## Films that contain manganese and their electron affinity and maximum atomic spin moment

For 8 films that contain manganese, the electron affinity and maximum atomic spin moment were calculated with PBE. The calculations were run in Quantum ESPRESSO, and the results are collected in the table below.

| crystal | crystal structure | film | electron affinity (eV) | max. spin moment of an atom (μB) |
|---|---|---|---|---|
| Na2MnCl4(010) | Pbam | 12.0 Å | 3.6 | 4.32 |
| MnCdSe2(11-20) | R3m | 4.3 Å | 4.1 | 4.18 |
| MnCdS2(100) | Pmn2_1 | 8.2 Å | 4.1 | 4.07 |
| Sr3Mn2O5(001) | – | 13 Å, Mn at the surface | 4.4 | 4.07 |
| V2Mn2O7(110) | C2/m | 10.2 Å | 4.8 | 3.91 |
| LiMnAsO4(100) | I-4 | 12.4 Å | 4.6 | 3.87 |
| MnPBr(100) | Pca2_1 | 11.7 Å | 5.9 | 3.58 |
| CaMnO3(100) | Pnma | 5.4 Å | 4.3 | 2.22 |

The maximum atomic spin moment and the electron affinity tend to move in opposite directions. V2Mn2O7(110) and CaMnO3(100) run against this tendency. V2Mn2O7(110) has the larger maximum atomic spin moment (3.91 μB against 2.22 μB), yet its electron affinity is larger (4.8 eV against 4.3 eV). The maximum atomic spin moment ranges from 2.22 μB for CaMnO3(100) to 4.32 μB for Na2MnCl4(010).